The table below lists the maximum zone-centre phonon frequency without LO shift, lattice parameter a, transverse speed of sound and Poisson's ratio of 6 crystals of the Cu3Au type, all calculated with PET-OMat-S in UPET.

```
crystal  max. phonon at Γ, no LO shift (cm⁻¹)  a (Å)  transverse speed of sound (km/s)  Poisson's ratio
HfIr3                                     170  3.965                               2.8            0.258
YGa3                                      193  4.293                               2.3            0.274
TaCo3                                     245  3.635                               3.1            0.274
Ag3Pt                                     172  4.084                               1.7            0.366
Fe3Ag                                     252  3.771                               1.9            0.393
NiW3                                      223  3.904                               1.9            0.396
```

Fe3Ag has the highest maximum zone-centre phonon frequency without LO shift in the table, at 252 cm⁻¹, and HfIr3 the lowest, at 170 cm⁻¹. The maximum zone-centre phonon frequency without LO shift generally moves against the lattice parameter a. Crystals with a larger lattice parameter a mostly show a lower maximum zone-centre phonon frequency without LO shift, even if not all of them do. The trend does not hold for YGa3 and HfIr3. With 4.293 Å against 3.965 Å, YGa3 is the one whose lattice parameter a is larger, but its maximum zone-centre phonon frequency without LO shift is higher (193 cm⁻¹ against 170 cm⁻¹).